Calculations with PBE+U in VASP were carried out for 6 crystals of space group Pmn2_1 that contain phosphorus. The table gives the resulting lattice parameter c, volume per atom, formation energy and lattice parameter b.

\begin{tabular}{lrrrr}
\hline
crystal & c (Å) & volume per atom (Å³) & formation energy (eV/atom) & b (Å) \\
\hline
Eu2Pd7P4 & 11.20 & 17.37 & -0.78 & 9.930 \\
Gd2Pd7P4 & 11.07 & 16.85 & -0.85 & 9.870 \\
Eu2Ni6PtP4 & 10.66 & 14.56 & -0.72 & 9.347 \\
PrGdNi7P4 & 10.39 & 13.81 & -0.85 & 9.217 \\
Gd2Fe7P4 & 10.23 & 13.64 & -0.70 & 9.310 \\
Gd2Ni7P4 & 10.32 & 13.54 & -0.87 & 9.173 \\
\hline
\end{tabular}

The largest lattice parameter c in the table belongs to Eu2Pd7P4 (11.20 Å), the smallest to Gd2Fe7P4 (10.23 Å). As a rule, the crystals whose volume per atom is larger are also those whose lattice parameter c is larger. The tendency is not without exceptions. Not every pair follows the trend, however. Gd2Fe7P4 has a larger volume per atom than Gd2Ni7P4, with 13.64 Å³ compared with 13.54 Å³, but its lattice parameter c of 10.23 Å is smaller than the 10.32 Å of Gd2Ni7P4. Averaged over the 3 crystals that contain nickel, the lattice parameter c is 10.46 Å. For the others, the average is 10.83 Å.